# Point defects in crystals that contain chromium, density of states near the Fermi level and maximum atomic spin moment

We ran LDA calculations in CP2K for 10 point defects in crystals that contain chromium. The table gives the resulting density of states near the Fermi level and maximum atomic spin moment for each of them. The crystal structures had been relaxed with PBEsol before these calculations.

| crystal | crystal structure | defect | DOS within 0.4 eV of the Fermi level (states/eV per atom) | max. spin moment of an atom (μB) |
|---|---|---|---|---|
| CrMoN2 | P6_3/mmc | Cr vacancy, cell of 31 atoms | 0.53 | 1.09 |
| Cr4InAgSe8 | F-43m | Ag-on-Se antisite (next to 3 Cr and 1 In), cell of 28 atoms | 0.20 | 3.31 |
| ZrTi3CrN5 | I4mm | 16.7% Sn | 0.69 | 0.00 |
| Cr2Se3 | R-3 | Cr vacancy (site 3 of 3), cell of 29 atoms | 0.46 | 2.99 |
| CrFeB4 | P-6m2 | B vacancy (site 1 of 2), cell of 23 atoms | 0.52 | 0.69 |
| Zn3CrAs2Cl2 | Cmm2 | As vacancy, cell of 31 atoms | 0.22 | 4.08 |
| Cr5P4I4 | P3m1 | Te-doped, cell of 26 atoms | 0.37 | 3.01 |
| Cr2CuSe4 | spinel | Bi-doped, cell of 28 atoms | 0.31 | 3.18 |
| Ti2CrN3 | P-3m1 | N vacancy (next to 3 Cr and 3 Ti), cell of 23 atoms | 0.53 | 2.26 |
| Cr2GeC | P6_3/mmc | O interstitial, cell of 33 atoms | 0.91 | 0.00 |

Splitting the table helps here: the 3 crystals that contain selenium have an average maximum atomic spin moment of 3.16 μB, the other crystals one of 1.59 μB. Crystals with a larger maximum atomic spin moment mostly have a lower density of states near the Fermi level. The N vacancy in Ti2CrN3 and the B vacancy in CrFeB4 go against this tendency. With a maximum atomic spin moment of 2.26 μB, the N vacancy in Ti2CrN3 is above the B vacancy in CrFeB4 (0.69 μB), while the density of states near the Fermi level of the N vacancy in Ti2CrN3, 0.53 states/eV per atom, is higher than that of the B vacancy in CrFeB4, 0.52 states/eV per atom.